**Computed defect formation energy, outward shift of the neighbours and maximum shift of a host atom for a set of point defects in crystals that contain aluminium**

Every value in the table below is a calculated one: MACE 0.3.16 was used with MACE-MPA-0 to obtain the defect formation energy, outward shift of the neighbours and maximum shift of a host atom of 8 point defects in crystals that contain aluminium.

<table>
<tr><th>crystal</th><th>crystal structure</th><th>defect</th><th>defect formation energy (eV)</th><th>mean outward shift of neighbours (Å)</th><th>max. shift of a host atom (Å)</th></tr>
<tr><td>AlIn2N3</td><td>P3m1</td><td>N vacancy (site 6 of 6), cell of 35 atoms</td><td>3.24</td><td>-0.003</td><td>0.459</td></tr>
<tr><td>AlGa4As5</td><td>Cm</td><td>As vacancy (site 2 of 5), cell of 29 atoms</td><td>2.81</td><td>-0.439</td><td>0.448</td></tr>
<tr><td>LuAlO3</td><td>Cm</td><td>Lu vacancy (7-fold site), cell of 29 atoms</td><td>11.48</td><td>0.228</td><td>0.337</td></tr>
<tr><td>Al6Sb3AsP2</td><td>Pmm2</td><td>Al-on-P antisite (site 2 of 2), cell of 24 atoms</td><td>2.65</td><td>0.153</td><td>0.195</td></tr>
<tr><td>Al8AsP7</td><td>R3m</td><td>Al vacancy (site 5 of 8), cell of 47 atoms</td><td>3.97</td><td>-0.149</td><td>0.192</td></tr>
<tr><td>Al4CuRu</td><td>P4/mmm</td><td>Ru-on-Al antisite, cell of 24 atoms</td><td>1.44</td><td>-0.067</td><td>0.187</td></tr>
<tr><td>InAlSb2</td><td>P-4m2</td><td>Al-on-In antisite, cell of 32 atoms</td><td>-0.04</td><td>-0.129</td><td>0.130</td></tr>
<tr><td>AlGa3O6</td><td>Cm</td><td>Al-on-Ga antisite (site 3 of 3), cell of 30 atoms</td><td>-2.83</td><td>-0.067</td><td>0.070</td></tr>
</table>

The defect formation energy is highest for the Lu vacancy in LuAlO3 (11.48 eV) and lowest for the Al-on-Ga antisite in AlGa3O6 (-2.83 eV). As a rule, though not without exceptions, the crystals whose defect formation energy is higher also have a larger maximum shift of a host atom. Not every pair follows this pattern. Compare the Lu vacancy in LuAlO3 and the N vacancy in AlIn2N3: the Lu vacancy in LuAlO3 has the higher defect formation energy, 11.48 eV to 3.24 eV, and still its maximum shift of a host atom, 0.337 Å, is smaller than the 0.459 Å of the N vacancy in AlIn2N3. Another exception is found with the Al vacancy in Al8AsP7 and the As vacancy in AlGa4As5. The Al vacancy in Al8AsP7 has the higher defect formation energy of the two (3.97 eV against 2.81 eV), yet its maximum shift of a host atom is smaller than that of the As vacancy in AlGa4As5 (0.192 Å against 0.448 Å). The defects are taken as neutral. Their energies are given for atoms exchanged with the pure elements.